### Calculated minimum direct gap, electron affinity and ionisation energy of films with (11-20) faces

For this part of the work we calculated the minimum direct gap, electron affinity and ionisation energy of 15 films with (11-20) faces, using optB88-vdW as implemented in VASP, and the results are collected in the table below. All calculations start from structures that had previously been relaxed with PBEsol.

| crystal | crystal structure | film | minimum direct gap (eV) | electron affinity (eV) | ionisation energy (eV) |
|---|---|---|---|---|---|
| BeSiP2(11-20) | – | 11 Å, P at the surface | 0.95 | 5.25 | 5.501 |
| In3As2P(11-20) | P3m1 | 8.5 Å | 0.91 | 4.28 | 5.189 |
| Al2CO(11-20) | P-6m2 | 8.6 Å | 2.45 | 3.10 | 5.338 |
| B2PN(11-20) | R3m | 7.2 Å | 0.93 | 4.96 | 5.261 |
| AlBN2(11-20) | – | 7 Å, Al at the surface | 2.14 | 3.02 | 5.100 |
| Li4CuAuSb2(11-20) | R3m | 11.3 Å | 0.23 | 3.60 | 3.818 |
| GaInSbAs(11-20) | P3m1 | 10.7 Å | 0.69 | 4.30 | 4.991 |
| ScInN2(11-20) | P3m1 | 3.5 Å | 1.58 | 3.30 | 4.753 |
| K2SeBr2O5(11-20) | – | 12 Å, Se at the surface | 2.28 | 3.78 | 6.039 |
| MgPbSeS(11-20) | R3m | 4.0 Å | 2.69 | 3.04 | 5.511 |
| SiGeSn2(11-20) | R3m | 8.6 Å, H-capped | 1.07 | 3.87 | 4.752 |
| Be3Si3SbP5(11-20) | – | 11 Å, Sb at the surface | 0.83 | 4.85 | 5.164 |
| SrZrBi2(11-20) | R-3m | 4.3 Å | 0.76 | 3.60 | 4.348 |
| Al3B5As2N10(11-20) | – | 7 Å, As at the surface | 2.16 | 3.66 | 5.820 |
| GaAlAs2(11-20) | R3m | 16.0 Å | 1.08 | 4.36 | 5.320 |

As the minimum direct gap becomes larger, the ionisation energy generally becomes higher as well, though a few crystals may depart from this pattern. The comparison between AlBN2(11-20) and BeSiP2(11-20) runs the other way. Although the minimum direct gap of AlBN2(11-20) is larger, at 2.14 eV against 0.95 eV, its ionisation energy is lower, at 5.100 eV against 5.501 eV. The comparison of ScInN2(11-20) with In3As2P(11-20) also runs against the trend, since ScInN2(11-20) reaches a larger minimum direct gap (1.58 eV versus 0.91 eV) but its ionisation energy (4.753 eV) is lower than that of In3As2P(11-20) (5.189 eV). If we group together the 3 crystals that contain antimony, their mean minimum direct gap comes to 0.58 eV, while the other crystals average 1.58 eV.